**Calculated mean nearest-neighbour distance and surface energy for films with (001) faces that contain sulfur**

Here 10 films with (001) faces that contain sulfur appear with their mean nearest-neighbour distance and surface energy, each computed with MACE-MPA-0 using MACE 0.3.16.

```
crystal         crystal structure    film  mean nearest-neighbour distance (Å)  surface energy (J/m²)
Li2SO4(001)                P2_1/c   8.0 Å                               1.6125                   0.28
ZrSO(001)                   P2_13   8.6 Å                               2.1762                   1.37
NiS2(001)                    Pa-3   5.5 Å                               2.1859                   0.18
ZnS2(001)                    Pa-3   6.0 Å                               2.1966                   0.18
MnS2(001)                    Pa-3   5.4 Å                               2.2504                   0.67
OsS2(001)                    Pa-3   8.4 Å                               2.2981                   1.33
NiSbS(001)                  P2_13   6.0 Å                               2.3748                   0.49
NbPS(001)                    Immm  12.0 Å                               2.4923                   1.54
BaAg2SnS4(001)               I222   4.2 Å                               2.5182                   0.27
SmS(001)                rock salt   5.7 Å                               2.8408                   0.49
```

Knowing the mean nearest-neighbour distance tells us little about the surface energy here. SmS(001) has the largest mean nearest-neighbour distance in the table, 2.8408 Å, and Li2SO4(001) the smallest, 1.6125 Å.